In this experiment 9 crystals that contain cadmium were calculated with HSE06 in VASP 6.6.1, and their maximum atomic spin moments are set out below. Before these calculations, all structures were relaxed with PBE. Unlike the other quantities, the mean atomic mass requires no calculation beyond the formula.

```
crystal     structure  mean atomic mass (u)  max. spin moment of an atom (μB)
CdCuSn2O4        Amm2                 59.67                             0.690
MnCdTe2        P4/mmm                105.64                             4.559
MnCdS2            R3m                 57.87                             4.499
Mn2CdTe3        P-6m2                100.85                             4.429
Cd3CoS4          Amm2                 65.55                             2.602
MnCdTe2         P-3m1                105.64                             4.492
MnCdTe2         I-42d                105.64                             4.510
MnCdTe2           R3m                105.64                             4.525
Cd3CoSe2S2       Amm2                 77.28                             2.599
```

On the whole, the maximum atomic spin moment is larger where the mean atomic mass is higher. A departure from this is found for Cd3CoSe2S2 and MnCdS2. Although the mean atomic mass of Cd3CoSe2S2 is higher (77.28 u versus 57.87 u), its maximum atomic spin moment is smaller (2.599 μB versus 4.499 μB). The 6 crystals that contain manganese have a mean maximum atomic spin moment of 4.502 μB, the remainder one of 1.964 μB.